The table below lists the band gaps of 7 crystals that contain oxygen, as calculated with HSE06 in VASP. Before the values were computed, the structures were relaxed with PBE. The column of mean atomic masses was derived from the formulas, not from the calculations.

| crystal | structure | mean atomic mass (u) | band gap (eV) |
|---|---|---|---|
| ZrHfO4 | P2_1 | 55.62 | 5.312 |
| Na6PbO5 | I4mm | 35.43 | 2.499 |
| Zr2SiGeO8 | I-4m2 | 34.26 | 6.382 |
| AlCuO2 | R-3m | 30.63 | 3.324 |
| SiGeO4 | Pmn2_1 | 27.45 | 4.501 |
| TiO2 | R32 | 26.62 | 5.122 |
| Mg5ZnO6 | P2/m | 23.57 | 5.181 |

The band gap ranges from 2.499 eV for Na6PbO5 to 6.382 eV for Zr2SiGeO8. When the band gap is compared with the mean atomic mass, no consistent pattern is found for these crystals.